This table covers 11 crystals of three elements. For each, the volume per atom and density were computed with PBE. VASP was used.

| crystal | structure | volume per atom (Å³) | density (g/cm³) |
|---|---|---|---|
| NbMo2N3 | Immm | 10.383 | 8.7 |
| ZnGeS3 | R3c | 18.830 | 4.1 |
| Zr6Sn2B | P-62m | 20.928 | 7.0 |
| Si3GeC | R3m | 16.970 | 3.3 |
| Al3B5As8 | Pm | 17.334 | 4.4 |
| Ti4HCl | P2/m | 14.352 | 4.4 |
| YZrS2 | R-3m | 19.376 | 5.2 |
| ZnFeO2 | Pmmm | 10.173 | 6.3 |
| Ga5Sb2As3 | C2 | 26.126 | 5.2 |
| LaBiTe3 | Cmcm | 36.529 | 6.6 |
| YTiO3 | P3m1 | 12.121 | 5.1 |

Between volume per atom and density, no clear connection appears in this table. Density is the mean atomic mass divided by the volume per atom. With the mass in u and the volume in Å³, the quotient is multiplied by 1.6605 to give g/cm³. The volume per atom ranges from 10.173 Å³ for ZnFeO2 to 36.529 Å³ for LaBiTe3.